Each of the 13 crystals of space group R3 that contain oxygen below is given with its minimum direct gap and lattice parameter c. These were calculated with AM05 in VASP.

```
crystal    minimum direct gap (eV)   c (Å)
ScAlGa2O6                      3.8  13.613
AlGa2InO6                      2.9  13.654
LaAlGa2O6                      3.3  13.778
NaNb2AgO6                      2.1  13.795
HfZn2GeO6                      3.0  13.832
NaLiNb2O6                      3.2  13.836
NaNb2CuO6                      0.9  13.968
Sc2AlInO6                      3.9  14.003
Li2HfMoO6                      3.2  14.302
YAlIn2O6                       2.5  14.383
NaNb2HO6                       2.9  14.412
Li7TaO6                        4.7  14.602
TiCd2GeO6                      2.5  14.899
```

- At 4.7 eV, the minimum direct gap of Li7TaO6 is the largest here. The minimum direct gap of NaNb2CuO6, 0.9 eV, is the smallest.
- Sorting these crystals by lattice parameter c gives no clear order in minimum direct gap.
- The mean minimum direct gap is 2.3 eV for the 4 crystals that contain sodium and 3.3 eV for the rest.

Calculations of this kind do not show whether all of these crystals can be made. Some exist only on paper.